The table lists the electron mean free path at 300 K, density of states near the Fermi level and product of resistivity and mean free path of 18 crystals that contain rhodium, which we calculate with PBEsol in the unnamed plane-wave code.

| crystal | electron mean free path at 300 K (nm) | DOS within 0.2 eV of the Fermi level (states/eV per atom) | resistivity × mean free path (×10⁻¹⁶ Ω m²) |
|---|---|---|---|
| PtRh3 (P-6m2) | 4 | 1.771 | 4.17 |
| Pt3Rh (Cmmm) | 4 | 1.814 | 3.64 |
| LaRh3B2 (P6/mmm) | 5 | 0.510 | 10.40 |
| PtRhIr2 (I4/mmm) | 6 | 1.255 | 4.02 |
| PtRh (P4/nmm) | 7 | 1.636 | 4.33 |
| YRh3B (Pm-3m) | 7 | 0.683 | 11.88 |
| RhRu5 (P-6m2) | 7 | 0.878 | 4.96 |
| In3Rh2 (P-3m1) | 8 | 0.643 | 10.01 |
| RhRu5 (R32) | 8 | 0.876 | 5.68 |
| Rh2Ir (Immm) | 8 | 1.094 | 4.34 |
| HfAlCoRh (P4mm) | 9 | 0.528 | 13.66 |
| LaRhGe3 (I4mm) | 9 | 0.330 | 19.62 |
| PtRhMo2 (P4mm) | 9 | 0.639 | 9.06 |
| YRh2Si2 (I4/mmm) | 10 | 0.425 | 15.20 |
| RhO2 (rutile) | 12 | 0.594 | 11.05 |
| Al3NiRh2 (P4/mmm) | 22 | 0.420 | 12.09 |
| PdRhO2 (R-3m) | 26 | 0.164 | 25.40 |
| NbNi2Rh (P4/mmm) | 50 | 0.495 | 33.30 |

At 1.814 states/eV per atom, the density of states near the Fermi level of Pt3Rh exceeds that of every other crystal here, and at 0.164 states/eV per atom, the density of states near the Fermi level of PdRhO2 falls below all the rest. Crystals with a larger product of resistivity and mean free path mostly have a lower density of states near the Fermi level. YRh3B and LaRh3B2 run against this tendency: YRh3B has the larger product of resistivity and mean free path of the two (11.88 ×10⁻¹⁶ Ω m² against 10.40 ×10⁻¹⁶ Ω m²), yet its density of states near the Fermi level, 0.683 states/eV per atom, is higher than that of LaRh3B2, 0.510 states/eV per atom. The comparison of NbNi2Rh with LaRhGe3 gives a further exception. With 33.30 ×10⁻¹⁶ Ω m² against 19.62 ×10⁻¹⁶ Ω m², NbNi2Rh has the larger product of resistivity and mean free path, while its density of states near the Fermi level of 0.495 states/eV per atom is higher than the 0.330 states/eV per atom of LaRhGe3.